## Table of crystals that contain lithium with volume per atom and density

Below are 8 crystals that contain lithium. Their volume per atom and density were calculated with PBE. The program was the unnamed code. Note the difference between the columns. The mean atomic mass follows from the formula, not from the calculations.

```json
[
  {"crystal": "LiW", "structure": "P6_3mc", "mean atomic mass (u)": 95, "volume per atom (Å³)": 12.77, "density (g/cm³)": 12.40},
  {"crystal": "LiCr3", "structure": "Cu3Au type", "mean atomic mass (u)": 41, "volume per atom (Å³)": 11.44, "density (g/cm³)": 5.91},
  {"crystal": "LiSb2", "structure": "I4/mmm", "mean atomic mass (u)": 83, "volume per atom (Å³)": 25.46, "density (g/cm³)": 5.45},
  {"crystal": "Li2ZrP2", "structure": "I4/mmm", "mean atomic mass (u)": 33, "volume per atom (Å³)": 14.81, "density (g/cm³)": 3.75},
  {"crystal": "LiS4", "structure": "P4/mmm", "mean atomic mass (u)": 27, "volume per atom (Å³)": 19.58, "density (g/cm³)": 2.29},
  {"crystal": "LiCl", "structure": "P6_3/mmc", "mean atomic mass (u)": 21, "volume per atom (Å³)": 17.44, "density (g/cm³)": 2.02},
  {"crystal": "LiMgCl", "structure": "P6_3mc", "mean atomic mass (u)": 22, "volume per atom (Å³)": 24.27, "density (g/cm³)": 1.52},
  {"crystal": "LiF", "structure": "P4/mmm", "mean atomic mass (u)": 13, "volume per atom (Å³)": 16.21, "density (g/cm³)": 1.33}
]
```

Crystals with a higher mean atomic mass mostly have a higher density as well. An exception is LiSb2. Its mean atomic mass of 83 u is higher than the 41 u of LiCr3. Its density of 5.45 g/cm³ is lower than the 5.91 g/cm³ of LiCr3. The atoms of LiSb2 are heavier than those of LiCr3. Yet LiSb2 has the lower density. The reason is the volume per atom: 25.46 Å³ for LiSb2, 11.44 Å³ for LiCr3. The extra volume more than makes up for the heavier atoms. The density ranges from 1.33 g/cm³ for LiF to 12.40 g/cm³ for LiW.